# The minimum direct gap and maximum atomic spin moment of crystals that contain manganese

For 12 crystals that contain manganese, the table gives the minimum direct gap and maximum atomic spin moment as HSE06 calculations in VASP yield them. The structures we use had previously been relaxed with a different method, PBEsol. Unlike the other columns, the mean atomic mass needs no calculation, since the formula fixes it.

| crystal | mean atomic mass (u) | minimum direct gap (eV) | max. spin moment of an atom (μB) |
|---|---|---|---|
| TiMnO3 (R-3) | 30.2 | 3.19 | 4.493 |
| ZrTiMn2O6 (R3) | 34.5 | 3.51 | 4.550 |
| Mn3CrAgO8 (C2/m) | 34.8 | 2.14 | 2.988 |
| MnGeO3 (R-3) | 35.1 | 3.53 | 4.548 |
| SrMnO3 (I4/mcm) | 38.1 | 1.82 | 2.821 |
| ZrMnO3 (R-3) | 38.8 | 4.44 | 4.550 |
| HfTiMn2O6 (R3) | 43.2 | 3.48 | 4.549 |
| CaMnAsF (P4/nmm) | 47.2 | 1.75 | 4.035 |
| NaMnAs (P4/nmm) | 50.9 | 1.90 | 4.097 |
| MgMnTeSe (Cm) | 71.5 | 1.08 | 4.457 |
| BaMnAsF (P4/nmm) | 71.5 | 1.77 | 4.169 |
| KMnSb (P4/nmm) | 71.9 | 1.83 | 4.273 |

ZrMnO3 has the largest minimum direct gap in the table, 4.44 eV, and MgMnTeSe the smallest, 1.08 eV. Crystals with a larger maximum atomic spin moment tend to have a larger minimum direct gap as well. One exception involves MgMnTeSe and Mn3CrAgO8. Although MgMnTeSe has the larger maximum atomic spin moment, with 4.457 μB against 2.988 μB, its minimum direct gap of 1.08 eV is smaller than that of Mn3CrAgO8, 2.14 eV. The maximum atomic spin moment hardly separates TiMnO3 from MgMnTeSe, at 4.493 μB and 4.457 μB, while the minimum direct gap does, at 3.19 eV and 1.08 eV. A mean minimum direct gap of 3.16 eV characterizes the 7 crystals that contain oxygen, while the remaining crystals average 1.67 eV.